**Band gap and effective hole mass of crystals that contain bismuth**

This table covers 6 crystals that contain bismuth. Their band gap and effective hole mass were calculated in GPAW at the LDA level. Unlike the other columns, the mean atomic mass follows directly from the formula.

```
crystal       structure  mean atomic mass (u)  band gap (eV)  hole mass (mₑ)
Bi2O3             Fd-3m                  93.2          2.447             2.3
HfPbBi2O6            R3                  90.0          2.047             0.9
SnPbBi2O6            R3                  84.0          2.032             1.3
CaMg2Bi2          P-3m1                 101.3          0.609             0.1
NbRuBi     half-Heusler                 134.3          0.376             0.6
NaLi2Bi         Heusler                  61.5          0.350             0.1
```

The largest band gap in the table belongs to Bi2O3 (2.447 eV), the smallest to NaLi2Bi (0.350 eV). Broadly, a larger band gap goes with a larger effective hole mass in this set. Despite a band gap of 2.047 eV, larger than the 2.032 eV of SnPbBi2O6, HfPbBi2O6 has an effective hole mass of 0.9 mₑ, which is smaller than the 1.3 mₑ of SnPbBi2O6. The 3 crystals that contain oxygen have a mean band gap of 2.175 eV, the others 0.445 eV.